This section treats 11 selenium vacancies in crystals that contain sulfur. The table gives their outward shift of the neighbours and maximum gap near the Fermi level, each computed with PBEsol in Quantum ESPRESSO.

| crystal | crystal structure | defect | mean outward shift of neighbours (Å) | max. gap near the Fermi level (eV) |
|---|---|---|---|---|
| Zr3Se2S4 | – | Se vacancy, sheet, cell of 26 atoms | 0.32 | 1.047 |
| Zn4Te2SeS | P-42m | Se vacancy, cell of 31 atoms | −0.01 | 1.459 |
| CdPb2SeS2 | P-3m1 | Se vacancy, cell of 23 atoms | −0.11 | 0.380 |
| Zn3TeSeS | P3m1 | Se vacancy, cell of 23 atoms | −0.14 | 0.415 |
| Hg2SeS | P-4m2 | Se vacancy, cell of 31 atoms | −0.14 | 0.366 |
| Zn2SeS | P-4m2 | Se vacancy, +2% biaxial strain in the (001) plane, cell of 31 atoms | −0.18 | 1.796 |
| Cd3Se2S | Cm | Se vacancy (site 4 of 4), cell of 23 atoms | −0.25 | 1.191 |
| Cd2SeS | P3m1 | Se vacancy, cell of 35 atoms | −0.29 | 1.256 |
| Cd3SeS2 | P31m | Se vacancy, cell of 35 atoms | −0.29 | 1.408 |
| ZnCd2SeS2 | P3m1 | Se vacancy, cell of 23 atoms | −0.31 | 1.239 |
| Zn6TeSe3S2 | P3m1 | Se vacancy (site 1 of 3), cell of 35 atoms | −0.33 | 0.356 |

The outward shift of the neighbours does not follow the maximum gap near the Fermi level in any evident way here. Among these crystals, the Se vacancy in Zn2SeS has the largest maximum gap near the Fermi level, 1.796 eV, and the Se vacancy in Zn6TeSe3S2 the smallest, 0.356 eV.